### Results for films that contain tungsten, surface energy and work function

The table lists 8 films that contain tungsten. For each, the surface energy and work function come from r2SCAN calculations run in VASP.

\begin{tabular}{lrrrr}
\hline
crystal & crystal structure & film & surface energy (J/m²) & work function (eV) \\
\hline
RuWO4(100) & Cmmm & 6.8 Å & 1.43 & 5.8 \\
TaW2Si6(100) & C2/m & 15.8 Å & 2.42 & 4.4 \\
Ta2NbW5(100) & I4/mmm & 11.3 Å & 3.18 & 4.8 \\
CuPt2W(110) & P4/mmm & 5.9 Å & 2.52 & 5.0 \\
Ta3WN4(100) & Imm2 & 5.8 Å & 2.94 & 4.6 \\
Ti2TaW3(11-20) & P3m1 & 4.5 Å & 2.75 & 4.6 \\
NbWGe4(100) & C2/m & 12.5 Å & 1.43 & 4.3 \\
VWGe4(110) & C2/m & 6.1 Å & 1.64 & 4.8 \\
\hline
\end{tabular}

For the 4 crystals that contain tantalum, the surface energy averages 2.82 J/m². The remaining crystals average 1.75 J/m². In this table the work function and the surface energy show no clear relation.